## Computed mean nearest-neighbour distance and surface energy of films that contain palladium

The mean nearest-neighbour distance and surface energy given here for 8 films that contain palladium were obtained by calculation, using MACE-MPA-0 as implemented in MACE.

```
crystal          crystal structure    film  mean nearest-neighbour distance (Å)  surface energy (J/m²)
HfPdSi(010)                   Pnma   5.8 Å                                2.528                   2.08
CoNiPd(11-20)                 P3m1   5.2 Å                                2.422                   1.79
PdPtSi2(010)                Pmc2_1  18.0 Å                                2.422                   1.75
TiPdSi2(010)                Pmc2_1   4.8 Å                                2.432                   1.36
PdSi(010)                     Pnma   5.2 Å                                2.423                   1.30
CaPd2As2(100)               I4/mmm   6.4 Å                                2.621                   0.74
PdPtBiSb(11-20)               P3m1   6.4 Å                                2.697                   0.66
AuPdSn2(11-20)               P-3m1   4.2 Å                                2.705                   0.62
```

Looking at the surface energy and the mean nearest-neighbour distance side by side, one tends to fall as the other rises. Not every pair follows the trend. HfPdSi(010), whose surface energy is higher than that of PdPtSi2(010) (2.08 J/m² versus 1.75 J/m²), has a mean nearest-neighbour distance of 2.528 Å, which is larger than the 2.422 Å found for PdPtSi2(010).